Below are the density of states near the Fermi level, Fermi velocity and volume per atom of 8 crystals of three elements. All values were calculated with PBEsol in VASP.

<table>
<tr><th>crystal</th><th>DOS within 0.2 eV of the Fermi level (states/eV per atom)</th><th>mean Fermi velocity (×10⁵ m/s)</th><th>volume per atom (Å³)</th></tr>
<tr><td>TiCrH (Amm2)</td><td>0.8</td><td>3.470</td><td>9.7</td></tr>
<tr><td>ZrAlC2 (P4/mmm)</td><td>0.6</td><td>4.509</td><td>11.5</td></tr>
<tr><td>W2SiN (P4/mmm)</td><td>0.7</td><td>4.385</td><td>12.8</td></tr>
<tr><td>NbW2Mo (Cmm2)</td><td>0.4</td><td>7.296</td><td>16.0</td></tr>
<tr><td>PdSiAs (half-Heusler)</td><td>0.5</td><td>6.855</td><td>17.4</td></tr>
<tr><td>Ca2CuGe (Amm2)</td><td>0.6</td><td>3.713</td><td>24.0</td></tr>
<tr><td>MnAgBr2 (R3m)</td><td>0.5</td><td>1.566</td><td>24.4</td></tr>
<tr><td>SrHfSb2 (R-3m)</td><td>0.2</td><td>6.305</td><td>28.9</td></tr>
</table>

A larger volume per atom tended to go with a lower density of states near the Fermi level. Ca2CuGe and NbW2Mo went against this. Ca2CuGe had the larger volume per atom, 24.0 Å³ against 16.0 Å³, but its density of states near the Fermi level, 0.6 states/eV per atom, was higher than the 0.4 states/eV per atom of NbW2Mo.